This memo covers 8 crystals that contain chromium. Their volume per atom and degree of spin polarisation near the Fermi level were calculated with GPAW using PBE, and the results are tabulated below.

| crystal | structure | volume per atom (Å³) | degree of spin polarisation (%) |
|---|---|---|---|
| TaCrC2 | R-3m | 10.1 | 31.3 |
| Ta2CrN3 | Immm | 10.2 | 39.2 |
| ZrCrN2 | P4/mmm | 10.8 | 25.7 |
| TiCrC | P3m1 | 11.3 | 16.7 |
| TiCrCo4 | F-43m | 12.2 | 7.8 |
| CrAl3 | Cu3Au type | 14.8 | 3.2 |
| CrSi | P6_3/mmc | 17.4 | 42.9 |
| CrAuSe2 | P-3m1 | 20.0 | 40.8 |

At the top of the range for volume per atom is CrAuSe2, with 20.0 Å³. At the bottom is TaCrC2, with 10.1 Å³. For this set of crystals, knowing the volume per atom gives little guide to the degree of spin polarisation near the Fermi level.